# Computed electron affinity and band gap for films with (010) faces

We calculated the electron affinity and band gap of 9 films with (010) faces with PBEsol+D3, using GPAW. The results are given in the table. The structures used here had been relaxed with PBEsol.

```
crystal	crystal structure	film	electron affinity (eV)	band gap (eV)
AlGa2In3As3P3(010)	Cm	6.1 Å	4.8	0.43
Al2BAs3(010)	–	11 Å, As at the surface	4.1	0.52
AlGaInAs3(010)	Imm2	8.2 Å	4.1	0.94
AlGaAsP(010)	Pmc2_1	6.8 Å	4.0	1.15
MgGeAs2(010)	Pna2_1	4.2 Å	4.1	1.30
Ga5As3P2(010)	Cm	3.9 Å	3.7	1.64
SnSiO4(010)	P2_1/c	6.8 Å	5.8	1.89
SiGeO4(010)	Cmmm	12.3 Å	5.5	2.35
MgCd3Se2S2(010)	Cm	4.2 Å	3.6	2.45
```

No clear relation between the electron affinity and the band gap is apparent in these data. Averaged over the 6 crystals that contain arsenic, the band gap is 1.00 eV. The other crystals average 2.23 eV.